# Crystals of space group R-3 compared by formation energy, volume per atom and band gap

This table holds formation energy, volume per atom and band gap for 8 crystals of space group R-3. The values come from optB88-vdW calculations in SIESTA. Unlike the other columns, the mean atomic mass follows directly from the formula.

```
crystal    mean atomic mass (u)  formation energy (eV/atom)  volume per atom (Å³)  band gap (eV)
CdAsSe3                   84.85                     −0.1972                25.915            0.5
AgBiO3                    72.97                     −0.6877                15.211            0.0
Sr2LaRuO6                 51.12                     −2.7611                15.031            0.3
La2ScAlO6                 44.58                     −3.7816                12.271            4.3
ZnGeO3                    37.20                     −1.7163                10.323            2.0
MgGeO3                    28.99                     −2.3262                10.216            3.3
ZnSiO3                    28.29                     −2.3792                 9.293            3.8
CaTiO3                    27.19                     −3.5462                12.287            3.7
```

The volume per atom is largest for CdAsSe3 (25.915 Å³) and smallest for ZnSiO3 (9.293 Å³). Mean atomic mass and volume per atom mostly rise together here. One exception: ZnGeO3 has a higher mean atomic mass than CaTiO3 (37.20 u against 27.19 u), while its volume per atom is smaller (10.323 Å³ against 12.287 Å³).